Consider 10 crystals that contain zinc. For each of them, Young's modulus, maximum zone-centre phonon frequency without LO shift and mean nearest-neighbour distance were calculated with SevenNet-0, using SevenNet, and the results are collected in the table.

| crystal | Young's modulus (GPa) | max. phonon at Γ, no LO shift (cm⁻¹) | mean nearest-neighbour distance (Å) |
|---|---|---|---|
| ZnGa4CdO8 (F-43m) | 146.06 | 717.82 | 2.0313 |
| Sc4ZnCdO8 (F-43m) | 144.07 | 627.83 | 2.1075 |
| ScZnInO4 (R3m) | 130.77 | 584.62 | 2.0553 |
| ZnGe2O5 (P-1) | 128.00 | 794.67 | 1.8323 |
| YZn (CsCl type) | 54.78 | 110.21 | 3.1017 |
| MgZn4Hg3S8 (Pm) | 54.16 | 327.97 | 2.4156 |
| ZnSnTeSe (R3m) | 38.02 | 191.27 | 2.7288 |
| Zn2Al3 (C2/m) | 24.58 | 222.69 | 2.7944 |
| ZrZnCu2Se4 (I-42m) | 21.37 | 234.19 | 2.4722 |
| Na2Zn (I4/mcm) | 20.83 | 172.05 | 2.9944 |

The Young's modulus ranges from 20.83 GPa for Na2Zn up to 146.06 GPa for ZnGa4CdO8. If the rows are compared pairwise, the one with the larger mean nearest-neighbour distance usually has the lower Young's modulus. YZn runs against this trend. Its mean nearest-neighbour distance is larger than that of ZrZnCu2Se4 (3.1017 Å against 2.4722 Å), yet its Young's modulus is higher (54.78 GPa against 21.37 GPa). Turning to Sc4ZnCdO8 and ZnGe2O5, we meet another exception. The mean nearest-neighbour distance is larger for Sc4ZnCdO8 (2.1075 Å) than for ZnGe2O5 (1.8323 Å), yet the Young's modulus of Sc4ZnCdO8 is higher, at 144.07 GPa compared with 128.00 GPa for ZnGe2O5. Among the crystals, 4 contain oxygen. Their mean Young's modulus is 137.22 GPa, while that of the others is 35.62 GPa.